Band gaps of crystals that contain zirconium

Table entries give the band gaps for 21 crystals that contain zirconium. These values come from HSEsol calculations carried out in the unnamed code. The crystal structures had been relaxed with PBEsol before these calculations. Unlike the other columns, the mean atomic mass comes from the formula alone.

| crystal | band gap (eV) | mean atomic mass (u) |
|---|---|---|
| ZrTiGe2O6 (Pmm2) | 2.4 | 38 |
| ZrSn2Pb3O9 (Cm) | 4.1 | 73 |
| ZrHf2TiO8 (Pmm2) | 3.8 | 52 |
| ZrHfSi2O8 (C222) | 5.2 | 38 |
| ZrO2 (fluorite) | 5.0 | 41 |
| BaZrO3 (cubic perovskite) | 4.7 | 55 |
| Sr2ZrTiO6 (I4/m) | 4.2 | 41 |
| BaSrZr2O6 (Amm2) | 4.8 | 50 |
| ZrSiC2 (P6_3mc) | 1.2 | 36 |
| SrZr2PbO6 (I-42m) | 4.5 | 57 |
| La2ZrFeS6 (Fm-3m) | 1.4 | 62 |
| ZrHfNb2O8 (C222) | 0.0 | 49 |
| BaSrZrHfO6 (P4/nmm) | 4.9 | 59 |
| BaSrZrHfO6 (P4_2/mmc) | 4.9 | 59 |
| Ba2ZrSnO6 (Fm-3m) | 5.9 | 58 |
| KScZr2O6 (Amm2) | 5.1 | 36 |
| SrZrO3 (cubic perovskite) | 4.8 | 45 |
| Zr4HfO10 (R-3m) | 5.0 | 47 |
| ZrTiPb2O6 (P4/mmm) | 2.8 | 65 |
| ZrHfV2N4 (P4/mmm) | 0.0 | 53 |
| Sr2ZrTiO6 (P4/mmm) | 3.3 | 41 |

A mean band gap of 4.2 eV is found for the 18 crystals that contain oxygen. The rest of the table gives a mean of 0.9 eV. In this table, the mean atomic mass and the band gap show no clear relation.